Here you find 12 crystals of space group I-42m that contain selenium with their lattice parameter c, elastic constant C12 and minimum optical phonon frequency, all calculated with PET-OMat-S using UPET.

```
crystal,c (Å),C12 (GPa),min. optical phonon at Γ (cm⁻¹)
Ca2GaCuSe4,12.418,36.4,51.65
MgGa2Se4,11.871,37.3,81.15
NbCu3Se4,11.215,58.2,51.01
GaCu2AgSe4,10.994,58.6,53.87
HfCoCu2Se4,11.209,62.6,50.10
TiCoCu2Se4,11.129,65.1,52.11
MgAl2Se4,11.939,40.1,88.81
Mn2GaAgSe4,11.428,44.3,43.20
Mg2AlCuSe4,11.569,44.1,68.52
Ag3AsSe4,11.741,39.5,27.45
TaCu3Se4,11.215,57.3,51.59
CaCu2GeSe4,10.295,50.1,46.85
```

On the whole, lattice parameter c falls as elastic constant C12 rises in this table, though not in every case. There are exceptions, such as HfCoCu2Se4 and CaCu2GeSe4: HfCoCu2Se4 has the higher elastic constant C12 (62.6 GPa against 50.1 GPa), yet its lattice parameter c is larger (11.209 Å against 10.295 Å). A mean elastic constant C12 of 54.0 GPa holds for the 8 crystals that contain copper, and one of 40.3 GPa for all others. The highest elastic constant C12 in the table belongs to TiCoCu2Se4 (65.1 GPa), the lowest to Ca2GaCuSe4 (36.4 GPa).